For 6 crystals with the zinc-blende structure we computed the lattice parameter a and density with PBEsol0 in VASP, and the results are collected in the table. Unlike the other columns, the mean atomic mass needs no calculation. It follows from the formula.

<table>
<tr><th>crystal</th><th>mean atomic mass (u)</th><th>a (Å)</th><th>density (g/cm³)</th></tr>
<tr><td>GaSb</td><td>95.7</td><td>6.055</td><td>5.729</td></tr>
<tr><td>CdSe</td><td>95.7</td><td>6.074</td><td>5.671</td></tr>
<tr><td>BeTe</td><td>68.3</td><td>5.602</td><td>5.163</td></tr>
<tr><td>ZnS</td><td>48.7</td><td>5.364</td><td>4.194</td></tr>
<tr><td>BAs</td><td>42.9</td><td>4.747</td><td>5.324</td></tr>
<tr><td>SiC</td><td>20.0</td><td>4.333</td><td>3.273</td></tr>
</table>

If you compare two crystals from the table, the one with the larger lattice parameter a usually also has the higher mean atomic mass. CdSe has the largest lattice parameter a in the table, at 6.074 Å, and SiC has the smallest lattice parameter a, at 4.333 Å.